Young's modulus and elastic constant C11 of crystals of two elements

We calculated the Young's modulus and elastic constant C11 of 9 crystals of two elements with LDA, using ABINIT. The results are listed below.

```
crystal          Young's modulus (GPa)  C11 (GPa)
RbF (rock salt)                     44      82.99
NaF (rock salt)                     94     134.46
KF (rock salt)                      55      96.74
PbO (rock salt)                    111     201.28
LiF (rock salt)                    152     159.99
LiH (rock salt)                    105     101.42
BeO (rock salt)                    448     369.86
WS2 (P6_3/mmc)                     114     263.28
BaO (rock salt)                    108     157.54
```

There is a tendency for the elastic constant C11 to be higher when the Young's modulus is higher. LiF and PbO run counter to this tendency. The Young's modulus of LiF (152 GPa) exceeds that of PbO (111 GPa), whereas the elastic constant C11 of LiF (159.99 GPa) is lower than that of PbO (201.28 GPa). In the series LiF 159.99 GPa, NaF 134.46 GPa, KF 96.74 GPa, RbF 82.99 GPa, one element moves down its group and the elastic constant C11 falls at each step. For the 3 entries that contain oxygen, the mean elastic constant C11 comes to 242.89 GPa. The other entries average 139.81 GPa.